A table of gap between filled and empty levels and maximum shift of a host atom for oxygen vacancies

Below are the gap between filled and empty levels and maximum shift of a host atom of 7 oxygen vacancies. Each value comes from an r2SCAN calculation carried out in the unnamed plane-wave code.

| crystal | crystal structure | defect | gap between filled and empty levels (eV) | max. shift of a host atom (Å) |
|---|---|---|---|---|
| ThHf2O6 | P-31m | O vacancy, cell of 26 atoms | 1.43 | 0.075 |
| InGaZnO4 | R3m | O vacancy (next to 1 Ga and 3 In), cell of 27 atoms | 0.79 | 0.110 |
| LiRuBi2O6 | P2_1/c | O vacancy (4-fold site), cell of 39 atoms | 0.00 | 0.317 |
| Lu4NbAlO10 | Cc | O vacancy (site 4 of 10), cell of 31 atoms | 1.04 | 0.230 |
| NaLiNb2O6 | R3 | O vacancy (4-fold site), cell of 39 atoms | 0.34 | 0.143 |
| Ba4Zr3SnO12 | P4/mmm | O vacancy (site 2 of 5), cell of 39 atoms | 0.00 | 0.070 |
| Zn3AlInO6 | R3m | O vacancy (site 3 of 6), cell of 32 atoms | 1.04 | 0.264 |

In this table, the gap between filled and empty levels and the maximum shift of a host atom show no clear relation to each other. Among these crystals, the O vacancy in Ba4Zr3SnO12 has the smallest maximum shift of a host atom, 0.070 Å, and the O vacancy in LiRuBi2O6 the largest, 0.317 Å.